**Overview of the calculated band gap and density of crystals that contain tellurium**

Calculations with r2SCAN, carried out in VASP, provided the band gap and density of the 15 crystals that contain tellurium given in the table. Whether every one of these crystals can be synthesised cannot be determined from such calculations, and some are known only as hypothetical structures.

```json
[
  {"crystal": "IrTe2", "structure": "C2/m", "band gap (eV)": 0.00, "density (g/cm³)": 10.21},
  {"crystal": "Au3PTe4", "structure": "I-42m", "band gap (eV)": 0.00, "density (g/cm³)": 7.93},
  {"crystal": "GaAgTe2", "structure": "R-3m", "band gap (eV)": 0.00, "density (g/cm³)": 7.25},
  {"crystal": "GaTlTeSe", "structure": "P4mm", "band gap (eV)": 0.00, "density (g/cm³)": 7.20},
  {"crystal": "Nb3Te4", "structure": "P6_3/m", "band gap (eV)": 0.00, "density (g/cm³)": 7.08},
  {"crystal": "HgSnTeS", "structure": "Pmm2", "band gap (eV)": 0.00, "density (g/cm³)": 7.02},
  {"crystal": "Sn2PbTe2Se", "structure": "P3m1", "band gap (eV)": 0.36, "density (g/cm³)": 6.87},
  {"crystal": "GaAgTe2", "structure": "P3m1", "band gap (eV)": 0.00, "density (g/cm³)": 6.58},
  {"crystal": "GaSnTe2", "structure": "P4/mmm", "band gap (eV)": 0.00, "density (g/cm³)": 6.36},
  {"crystal": "Cd3Te2Se", "structure": "P3m1", "band gap (eV)": 0.71, "density (g/cm³)": 5.61},
  {"crystal": "Sn4TeS3", "structure": "Pm-3m", "band gap (eV)": 0.00, "density (g/cm³)": 5.45},
  {"crystal": "AlInHgTe2S2", "structure": "C2", "band gap (eV)": 1.17, "density (g/cm³)": 5.27},
  {"crystal": "Ba4Ge2Te3Se4S", "structure": "Pm", "band gap (eV)": 1.41, "density (g/cm³)": 5.03},
  {"crystal": "Mg6Zn2Te7Se", "structure": "Imm2", "band gap (eV)": 1.00, "density (g/cm³)": 5.02},
  {"crystal": "CaY2Te4", "structure": "P2/m", "band gap (eV)": 0.97, "density (g/cm³)": 4.94}
]
```

The density ranges from 4.94 g/cm³ for CaY2Te4 to 10.21 g/cm³ for IrTe2. In general, a larger band gap is accompanied by a lower density. This trend is not followed by Sn2PbTe2Se and Sn4TeS3. For Sn2PbTe2Se, the band gap is 0.36 eV and the density is 6.87 g/cm³, while for Sn4TeS3 they are 0.00 eV and 5.45 g/cm³. Thus the band gap of Sn2PbTe2Se is larger, but its density is higher. An additional case in which the trend is not obeyed is given by AlInHgTe2S2 and CaY2Te4. Of the two, the larger band gap is found for AlInHgTe2S2, at 1.17 eV versus 0.97 eV, while the density of AlInHgTe2S2 is higher, at 5.27 g/cm³ versus 4.94 g/cm³.